# Computed minimum direct gap and density across crystals that contain phosphorus

Here we look at 15 crystals that contain phosphorus. Their minimum direct gap and density were calculated in the unnamed code with r2SCAN+D3(BJ)-ATM, and the table below shows the results.

```
crystal,structure,minimum direct gap (eV),density (g/cm³)
MoPBr,P6_3mc,0.609,5.9
In7As6P,R3,0.280,5.5
In5As4P,I-4,0.332,5.4
In2AsP,P-4m2,0.590,5.2
Ga6As5P,P3m1,1.084,5.2
Ga3As2P,Imm2,1.470,5.0
Ga3As2P,I-4m2,1.465,5.0
LiPTeO6,Imma,2.814,4.2
GaP,wurtzite,1.771,4.2
Al3GaSb2AsP,Pm,1.153,4.2
TiPBr,P3m1,1.520,4.0
MgGeP2,I-42d,1.700,3.0
Al2GaP3,P3m1,2.579,3.0
P4S3O3,C2,2.638,2.4
AlP,zinc blende,3.998,2.4
```

Crystals with a higher density tend to have a smaller minimum direct gap. You can see an exception in LiPTeO6 and MgGeP2: LiPTeO6 has the higher density of the two, 4.2 g/cm³ compared with 3.0 g/cm³, and still its minimum direct gap (2.814 eV) is larger than that of MgGeP2 (1.700 eV). If we split the table into the 7 crystals that contain arsenic and the remaining ones, the mean density is 5.1 g/cm³ for the first group and 3.6 g/cm³ for the second.